## Young's modulus, entropy at 298 K, transverse speed of sound and mean nearest-neighbour distance of crystals that contain indium

Below are 15 crystals that contain indium with their Young's modulus, entropy at 298 K, transverse speed of sound and mean nearest-neighbour distance. We computed them with PET-OMAD-S, using UPET 0.3.1.

```
crystal     structure  Young's modulus (GPa)  entropy at 298 K (J/(K·mol of atoms))  transverse speed of sound (km/s)  mean nearest-neighbour distance (Å)
Zr3InN4         Pm-3m                    295                                   20.7                             3.889                                 2.29
Al3InN4            Pm                    238                                   13.4                             4.553                                 1.92
In3BN4          P-43m                    220                                   18.1                             3.528                                 1.82
InNi3N          Pm-3m                    184                                   29.0                             2.751                                 2.07
TaInO4           P2/c                    182                                   19.8                             2.883                                 1.97
GaIn2N3         I-4m2                    162                                   21.1                             3.027                                 2.06
GaIn3N4            Cm                    153                                   21.9                             2.931                                 2.05
In2Ru            Fddd                    125                                   37.9                             2.136                                 2.78
InPd3      Cu3Au type                    117                                   38.7                             1.925                                 2.81
InP         rock salt                     98                                   37.4                             2.523                                 2.73
GaIn3P4         P-4m2                     86                                   31.1                             2.672                                 2.48
InP       zinc blende                     81                                   32.2                             2.577                                 2.55
Al3InSb4        P-4m2                     67                                   35.8                             2.380                                 2.69
GaIn3Sb4        P-43m                     55                                   43.1                             1.939                                 2.73
InTe        rock salt                     45                                   50.4                             1.567                                 3.07
```

A higher entropy at 298 K tends to go with a lower transverse speed of sound. The trend fails for GaIn2N3 and TaInO4. GaIn2N3 has the higher entropy at 298 K of the two, 21.1 J/(K·mol of atoms) against 19.8 J/(K·mol of atoms). Still, its transverse speed of sound is higher, at 3.027 km/s against 2.883 km/s.